For 15 crystals of space group R3, we calculated the band gaps with WC, using Quantum ESPRESSO. The results are given below. Structural relaxation had been carried out with PBEsol before the present calculations. The mean atomic mass follows from the formula alone and does not depend on the calculations. Such calculations leave open whether each crystal can be prepared. Some of them exist only on paper.

```
crystal     band gap (eV)  mean atomic mass (u)
Sc3InO6              3.92                    35
ScAl2InO6            3.69                    31
Al3InO6              3.64                    29
Mg2GeSnO6            3.15                    34
ScGa2InO6            2.75                    40
Li2TaVO6             2.46                    34
Ga3InO6              2.08                    42
ScAl2InS6            1.89                    41
Li2NbBiO6            1.56                    41
ScAl2InSe6           1.30                    69
ScFeBiSbO6           1.07                    53
ScFeBi2O6            0.99                    61
Li2TaVSe6            0.30                    72
TiMn2BiO6            0.00                    46
CoNi3Si4             0.00                    43
```

Crystals with a larger band gap tend to have a lower mean atomic mass. ScAl2InSe6 departs from this trend. Its band gap is larger than that of CoNi3Si4 (1.30 eV against 0.00 eV), yet its mean atomic mass is higher (69 u against 43 u). In the series ScAl2InO6 3.69 eV, ScAl2InS6 1.89 eV, ScAl2InSe6 1.30 eV, the band gap falls at each step down the group. The 7 crystals that contain indium have a mean band gap of 2.75 eV, compared with 1.19 eV for the others.